Computed surface energy and ionisation energy of selected films with (110) faces that contain silicon

Listed below are the surface energy and ionisation energy of 9 films with (110) faces that contain silicon. All values were calculated at the PBE level, with CP2K used throughout.

```
crystal       crystal structure    film  surface energy (J/m²)  ionisation energy (eV)
Si4GeC(110)                 P-1  13.8 Å                   1.87                     4.8
K2SiF6(110)               Fm-3m   8.8 Å                   0.19                     8.4
HfSiO4(110)               F-43m  11.7 Å                   1.53                     5.4
SiO2(110)                rutile   9.0 Å                   1.26                     7.9
SiGeO4(110)              I4_1md   4.3 Å                   0.80                     8.8
CoMoSi(110)        half-Heusler   7.8 Å                   1.87                     4.5
Y2Si2O7(110)               C2/m  10.7 Å                   0.93                     6.3
SnSiO4(110)              C222_1  15.8 Å                   0.59                     8.5
MgSiN2(110)               I-42d   8.2 Å                   2.10                     5.4
```

The surface energy ranges from 0.19 J/m² for K2SiF6(110) to 2.10 J/m² for MgSiN2(110). Crystals with a higher ionisation energy tend to have a lower surface energy. A departure from this tendency is seen for SiGeO4(110) and K2SiF6(110). Although the ionisation energy of SiGeO4(110) (8.8 eV) is higher than that of K2SiF6(110) (8.4 eV), its surface energy is higher, at 0.80 J/m² against 0.19 J/m².